### Crystals that contain oxygen and their band gap, density and volume per atom

The table below covers 15 crystals that contain oxygen. The band gap, density and volume per atom in it were calculated with LDA, using SIESTA.

```
crystal           structure  band gap (eV)  density (g/cm³)  volume per atom (Å³)
Sb3O7F                 Cmmm           0.00            6.061                  12.4
AgO                P4_2/mmc           0.00            7.391                  13.9
CdHgO2               P4/mmm           0.00           10.920                  13.1
YIO                  P4/nmm           3.25            5.758                  22.3
TiBiO3     cubic perovskite           0.00            8.518                  11.9
LiTaO3               P4/mbm           2.26            7.146                  11.0
NiO2               I4_1/amd           0.00            5.198                   9.7
SO3                    R-3c           1.68            4.343                   7.7
WS2O                 P4/mmm           0.00            5.463                  20.1
SiGeSn2O8               I-4           1.46            6.471                  10.0
BaSnSO2              P4/mmm           0.00            6.061                  17.5
LiRhO2                 R-3m           1.38            6.539                   9.0
ScAgO2                 R-3m           2.18            5.840                  13.1
ZnSnO2               P2_1/m           1.05            6.211                  14.4
Ba2HfO4              I4/mmm           3.36            7.668                  16.0
```

For density and band gap, there's no clear pattern across the table.